# Work function and density of states near the Fermi level for a set of single layers

Calculations with PBE+D3(BJ) in GPAW give the work function and density of states near the Fermi level of the 10 single layers listed here.

| crystal | work function (eV) | DOS within 0.2 eV of the Fermi level (states/eV per atom) |
|---|---|---|
| InAsS4 | 6.101 | 0.35 |
| Ti2Sn2SeS7 | 6.090 | 0.16 |
| Nb3Se2S4 | 5.831 | 0.87 |
| RuCl2O | 5.708 | 0.25 |
| HfTaSn2S8 | 5.689 | 0.15 |
| ZrTaSnS6 | 5.556 | 0.25 |
| VSnSe4 | 5.431 | 0.51 |
| TiClO | 5.139 | 0.53 |
| NbFeSe4 | 4.708 | 0.27 |
| La2PI2 | 4.302 | 0.37 |

The density of states near the Fermi level does not follow the work function in any clear way for these crystals.